# Comparing electron affinity, minimum direct gap and ionisation energy among films with (001) faces

The table summarizes r2SCAN results from the unnamed code for the electron affinity, minimum direct gap and ionisation energy of 17 films with (001) faces.

```json
[
  {"crystal": "Sr3SiO(001)", "crystal structure": "Pnma", "film": "14.1 Å", "electron affinity (eV)": 1.54, "minimum direct gap (eV)": 0.262, "ionisation energy (eV)": 1.8},
  {"crystal": "BaO(001)", "crystal structure": "rock salt", "film": "13.7 Å", "electron affinity (eV)": 0.70, "minimum direct gap (eV)": 2.571, "ionisation energy (eV)": 3.2},
  {"crystal": "Th2CeO6(001)", "crystal structure": "Immm", "film": "5.8 Å", "electron affinity (eV)": 2.49, "minimum direct gap (eV)": 1.761, "ionisation energy (eV)": 4.2},
  {"crystal": "ZnSb(001)", "crystal structure": "Pbca", "film": "8.1 Å", "electron affinity (eV)": 4.03, "minimum direct gap (eV)": 0.928, "ionisation energy (eV)": 4.8},
  {"crystal": "Ge(001)", "crystal structure": "diamond", "film": "8.6 Å, H-capped", "electron affinity (eV)": 3.33, "minimum direct gap (eV)": 1.611, "ionisation energy (eV)": 4.9},
  {"crystal": "CdO(001)", "crystal structure": "rock salt", "film": "4.7 Å", "electron affinity (eV)": 4.57, "minimum direct gap (eV)": 1.827, "ionisation energy (eV)": 5.0},
  {"crystal": "Si(001)", "crystal structure": "diamond", "film": "16.3 Å, H-capped", "electron affinity (eV)": 3.89, "minimum direct gap (eV)": 1.112, "ionisation energy (eV)": 5.0},
  {"crystal": "InCl(001)", "crystal structure": "Cmcm", "film": "15.8 Å", "electron affinity (eV)": 3.26, "minimum direct gap (eV)": 1.937, "ionisation energy (eV)": 5.1},
  {"crystal": "MgTe(001)", "crystal structure": "rock salt", "film": "14.9 Å", "electron affinity (eV)": 4.16, "minimum direct gap (eV)": 1.449, "ionisation energy (eV)": 5.2},
  {"crystal": "HfO2(001)", "crystal structure": "rutile", "film": "8.0 Å", "electron affinity (eV)": 1.67, "minimum direct gap (eV)": 3.810, "ionisation energy (eV)": 5.4},
  {"crystal": "SrHfO3(001)", "crystal structure": "Pnma", "film": "5.7 Å", "electron affinity (eV)": 1.74, "minimum direct gap (eV)": 3.722, "ionisation energy (eV)": 5.5},
  {"crystal": "GaInO3(001)", "crystal structure": "C2/m", "film": "11.8 Å", "electron affinity (eV)": 5.66, "minimum direct gap (eV)": 1.127, "ionisation energy (eV)": 6.8},
  {"crystal": "SiO2(001)", "crystal structure": "rutile", "film": "9.4 Å", "electron affinity (eV)": 3.65, "minimum direct gap (eV)": 3.357, "ionisation energy (eV)": 7.0},
  {"crystal": "Zr3HfO8(001)", "crystal structure": "Immm", "film": "10.4 Å", "electron affinity (eV)": 4.00, "minimum direct gap (eV)": 3.251, "ionisation energy (eV)": 7.1},
  {"crystal": "NbGaO4(001)", "crystal structure": "P2/c", "film": "12.4 Å", "electron affinity (eV)": 4.03, "minimum direct gap (eV)": 3.113, "ionisation energy (eV)": 7.1},
  {"crystal": "HfGeO4(001)", "crystal structure": "I4_1/a", "film": "8.0 Å", "electron affinity (eV)": 3.47, "minimum direct gap (eV)": 4.633, "ionisation energy (eV)": 7.9},
  {"crystal": "GeO2(001)", "crystal structure": "P4_12_12", "film": "18.0 Å", "electron affinity (eV)": 5.55, "minimum direct gap (eV)": 2.787, "ionisation energy (eV)": 8.3}
]
```

The minimum direct gap and the ionisation energy tend to rise together, with a larger minimum direct gap generally accompanied by a higher ionisation energy. Not every crystal follows this pattern. Compare BaO(001) and GaInO3(001), whose minimum direct gap values are 2.571 eV and 1.127 eV, respectively. Although the minimum direct gap of BaO(001) is larger, its ionisation energy (3.2 eV) is lower than that of GaInO3(001) (6.8 eV). At one end of the range sits HfGeO4(001), with a minimum direct gap of 4.633 eV. At the other end is Sr3SiO(001), with 0.262 eV.